Computed shear modulus and longitudinal speed of sound for crystals that contain aluminium

Below are 10 crystals that contain aluminium with their shear modulus and longitudinal speed of sound, calculated with PBEsol using GPAW. Mean atomic masses were taken from the formulas rather than calculated.

| crystal | structure | mean atomic mass (u) | shear modulus (GPa) | longitudinal speed of sound (km/s) |
|---|---|---|---|---|
| Al4SeC2S | I-4 | 30.4 | 63.12 | 7.8 |
| Al3As2N | I-4m2 | 40.8 | 46.27 | 6.4 |
| Al3Cu | P-3m1 | 36.1 | 36.39 | 6.0 |
| CsAlO2 | Fd-3m | 48.0 | 45.78 | 5.8 |
| Ta2Al3Rh | P6_3/mmc | 91.0 | 108.80 | 5.8 |
| Al2SbAs | Pmm2 | 62.7 | 33.46 | 5.1 |
| Al2InSb3 | P3m1 | 89.0 | 26.14 | 4.2 |
| Al2GaInSb4 | Cm | 90.7 | 27.25 | 4.2 |
| AlGaAu | half-Heusler | 97.9 | 30.05 | 4.1 |
| AlIn3Sb4 | Pmm2 | 107.3 | 23.03 | 3.8 |

Of all entries, Ta2Al3Rh has the highest shear modulus (108.80 GPa) and AlIn3Sb4 the lowest shear modulus (23.03 GPa). Ordering the crystals by rising longitudinal speed of sound puts them roughly in order of rising shear modulus too. The tendency does not hold for Al3As2N and Ta2Al3Rh. With 6.4 km/s, Al3As2N has a higher longitudinal speed of sound than Ta2Al3Rh (5.8 km/s), while its shear modulus, 46.27 GPa, is lower than that of Ta2Al3Rh (108.80 GPa).